# Calculated change in volume per atom and distance to the site's neighbours of zirconium-doped crystals

This table contains 7 zirconium-doped crystals and their change in volume per atom and distance to the site's neighbours, each calculated with r2SCAN in GPAW 26.7.0.

```
crystal   crystal structure                      defect  change in volume (%)  mean distance to neighbours (Å)
NaCuAs             P6_3/mmc  Zr-doped, cell of 24 atoms                 -5.66                            2.996
Li                      bcc  Zr-doped, cell of 54 atoms                 -1.05                            3.068
LiGa3            Cu3Au type  Zr-doped, cell of 32 atoms                  0.28                            2.903
MgScSe2I              I-4m2  Zr-doped, cell of 25 atoms                  0.58                            2.603
TaNbP2                 Imm2  Zr-doped, cell of 36 atoms                  0.85                            2.592
SnO2               P4_2/mnm  Zr-doped, cell of 24 atoms                  0.96                            2.089
TaVC                  P-3m1  Zr-doped, cell of 24 atoms                  2.95                            2.230
```

The change in volume per atom is mostly smaller where the distance to the site's neighbours is larger, though not in every case. Zr-doped Li and Zr-doped NaCuAs run against this tendency: Zr-doped Li has the larger distance to the site's neighbours (3.068 Å against 2.996 Å), yet its change in volume per atom is larger (-1.05 % against -5.66 %). At 3.068 Å, the distance to the site's neighbours of Zr-doped Li is the largest in the set. That of Zr-doped SnO2, 2.089 Å, is the smallest.